# Crystals of space group Fmmm: volumes per atom

The volumes per atom of 16 crystals of space group Fmmm were calculated with PBEsol in VASP and are gathered in the table that follows. Unlike the other columns, the mean atomic mass comes from the formula alone and not from the calculations.

\begin{tabular}{lrr}
\hline
crystal & volume per atom (Å³) & mean atomic mass (u) \\
\hline
B & 6.65 & 11 \\
Zn & 14.47 & 65 \\
Nb2Ru & 16.09 & 96 \\
Nb & 18.30 & 93 \\
Ta & 18.50 & 181 \\
Li & 20.06 & 7 \\
Hf & 23.38 & 178 \\
In & 25.55 & 115 \\
Sb & 25.92 & 122 \\
Sn & 26.87 & 119 \\
Bi & 30.07 & 209 \\
Y & 31.81 & 89 \\
Na & 36.26 & 23 \\
I & 37.37 & 127 \\
K & 72.66 & 39 \\
Rb & 88.31 & 85 \\
\hline
\end{tabular}

Whatever the mean atomic mass, the volume per atom varies without any evident dependence on it in this set. No crystal here exceeds Rb in volume per atom, and none falls below B, whose value of 6.65 Å³ compares with 88.31 Å³ for Rb.